For 14 films with (001) faces that contain oxygen, surface energy and mean nearest-neighbour distance were computed at the MACE-MPA-0 level using MACE and are summarized in the table.

| crystal | crystal structure | film | surface energy (J/m²) | mean nearest-neighbour distance (Å) |
|---|---|---|---|---|
| LiAlO2(001) | P4_12_12 | 7.9 Å | 1.6 | 1.772 |
| ScGaO3(001) | Pnma | 10.0 Å | 1.4 | 1.986 |
| Li2CrO3(001) | C2/c | 9.3 Å | 1.2 | 1.830 |
| Sr2AlO4(001) | I4/mmm | 18.7 Å | 0.6 | 2.116 |
| PbO2(001) | rutile | 8.5 Å | 1.2 | 2.154 |
| AgReO4(001) | I4_1/a | 5.8 Å | 0.2 | 1.860 |
| ZnO(001) | rock salt | 12.8 Å | 0.7 | 2.164 |
| NaTaO3(001) | Pnma | 5.5 Å | 0.8 | 1.987 |
| AgO(001) | I4_1/a | 4.6 Å | 0.6 | 2.063 |
| Mg3Zn2O5(001) | Immm | 22.5 Å | 1.9 | 2.100 |
| Zr3HfO8(001) | Immm | 3.5 Å | 1.6 | 2.067 |
| MgO(001) | rock salt | 8.5 Å | 0.7 | 2.117 |
| BaO2(001) | I4/mmm | 13.5 Å | 0.4 | 1.873 |
| Al2Ge2O7(001) | C2/c | 9.1 Å | 1.1 | 1.759 |

No clear relation between surface energy and mean nearest-neighbour distance is apparent in this set. Among the listed crystals, surface energy is highest for Mg3Zn2O5(001) (1.9 J/m²) and lowest for AgReO4(001) (0.2 J/m²).